# Density of states near the Fermi level and work function across films that contain lead

The table collects PBE results from SIESTA for the density of states near the Fermi level and work function of 11 films that contain lead. The structures come from a prior relaxation with PBEsol.

| crystal | crystal structure | film | DOS within 0.2 eV of the Fermi level (states/eV per atom) | work function (eV) |
|---|---|---|---|---|
| Sc4CdPb(11-20) | P-6m2 | 5.0 Å | 1.8 | 2.8 |
| Zr4AlPb(11-20) | P-6m2 | 7.5 Å | 1.1 | 3.8 |
| YAuPb(110) | half-Heusler | 7.1 Å | 0.9 | 3.7 |
| SnPb(11-20) | R-3m | 5.1 Å | 0.8 | 3.8 |
| Ti4HgPbC2(11-20) | P-6m2 | 7.8 Å | 0.8 | 3.1 |
| Ti5Pb2Sb8(101) | – | 11 Å, Pb at the surface | 0.6 | 3.7 |
| Ta9Ga4Pb2(100) | – | 10 Å, Pb at the surface | 0.6 | 3.8 |
| AuRhPb4(100) | I422 | 7.0 Å | 0.5 | 3.4 |
| CdNiHg2Pb2(11-20) | R-3m | 4.6 Å | 0.5 | 3.7 |
| Ga2Pd4PbSb(100) | – | 7 Å, Pb at the surface | 0.4 | 4.0 |
| NaInPtPb(110) | F-43m | 9.7 Å | 0.3 | 2.7 |

The highest density of states near the Fermi level belongs to Sc4CdPb(11-20), with 1.8 states/eV per atom. At the other end, the density of states near the Fermi level of NaInPtPb(110) is lowest, with 0.3 states/eV per atom. Across the table, the work function does not follow the density of states near the Fermi level in any clear way.